Below are 13 single layers that contain sulfur with their mean nearest-neighbour distance, band gap and effective electron mass, each calculated with r2SCAN+rVV10 using VASP 6.6.1.

| crystal | mean nearest-neighbour distance (Å) | band gap (eV) | electron mass (mₑ) |
|---|---|---|---|
| GeSn2Se3S3 | 2.542 | 0.88 | 0.341 |
| Ge5Sn3Se4S4 | 2.497 | 1.03 | 0.287 |
| ScBiTe2S | 2.890 | 1.15 | 0.166 |
| SnSeS | 2.625 | 1.30 | 0.338 |
| Sn2SeS3 | 2.590 | 1.44 | 0.352 |
| Mo2TeS3 | 2.452 | 1.48 | 0.563 |
| W2TeS3 | 2.453 | 1.71 | 0.436 |
| Mo2SeS3 | 2.421 | 1.73 | 0.464 |
| SnPS3 | 2.199 | 1.91 | 0.780 |
| SnS2 | 2.568 | 1.95 | 0.372 |
| MgSnP2S6 | 2.178 | 2.13 | 0.665 |
| GeSnS3 | 2.289 | 2.23 | 0.513 |
| GaInS2 | 2.429 | 2.46 | 0.229 |

In general, crystals with a larger effective electron mass have a smaller mean nearest-neighbour distance, although the relation is only approximate. The trend does not hold for SnS2 and GaInS2. With 0.372 mₑ against 0.229 mₑ, SnS2 has the larger effective electron mass, and still its mean nearest-neighbour distance, at 2.568 Å, is larger than that of GaInS2, at 2.429 Å. The effective electron mass spans from 0.166 mₑ for ScBiTe2S to 0.780 mₑ for SnPS3.